Listed: 7 crystals of space group P-4m2 that contain arsenic, with their density, lattice parameter c and mean nearest-neighbour distance from r2SCAN+D4 calculations in VASP.

```
crystal  density (g/cm³)  c (Å)  mean nearest-neighbour distance (Å)
B2AsN                4.8  4.268                                1.778
GaBAs2               5.4  5.348                                2.209
GaAlAs2              4.5  5.644                                2.446
AlInAs2              4.8  5.872                                2.505
Ga2SbAs              5.5  5.882                                2.520
GaInAs2              5.5  5.893                                2.508
In2AsP               5.2  5.979                                2.578
```

The mean nearest-neighbour distance tends to be larger where the lattice parameter c is larger. Counterexample: GaInAs2 and Ga2SbAs. Lattice parameter c: 5.893 Å and 5.882 Å. Mean nearest-neighbour distance: 2.508 Å and 2.520 Å. So GaInAs2 has the larger lattice parameter c and yet the smaller mean nearest-neighbour distance.